This table gives computed density and mean nearest-neighbour distance for 9 crystals of space group I4/mmm. The calculations used LDA as implemented in VASP. We list the mean atomic mass for reference. It derives from the formula, not from the calculations.

```
crystal     mean atomic mass (u)  density (g/cm³)  mean nearest-neighbour distance (Å)
In4Au3                       150             12.3                                 2.94
Zn2SnTeSe2                    89              6.6                                 2.59
TaGa3                         98             10.8                                 2.65
HfTi2CN2                      52              8.6                                 2.10
CaAl2                         31              2.5                                 2.89
Mg5SeS4                       33              3.1                                 2.55
Nb4N3                         59              8.5                                 2.15
TiH2                          17              4.1                                 1.88
Zn5Te2S3                      68              6.0                                 2.44
```

Crystals with a higher density tend to have a higher mean atomic mass. The trend is not strict. HfTi2CN2 and Zn2SnTeSe2 run against this trend. HfTi2CN2 has the higher density (8.6 g/cm³ against 6.6 g/cm³). Yet its mean atomic mass is lower (52 u against 89 u).

Density is mean atomic mass over volume per atom. For Zn2SnTeSe2, the mean atomic mass is larger than for HfTi2CN2, but the volume per atom is also larger, 22.380 Å³ against 10.148 Å³. The volume difference dominates. Hence Zn2SnTeSe2 is the less dense crystal. The density reaches its maximum of 12.3 g/cm³ for In4Au3. Its minimum, 2.5 g/cm³, belongs to CaAl2.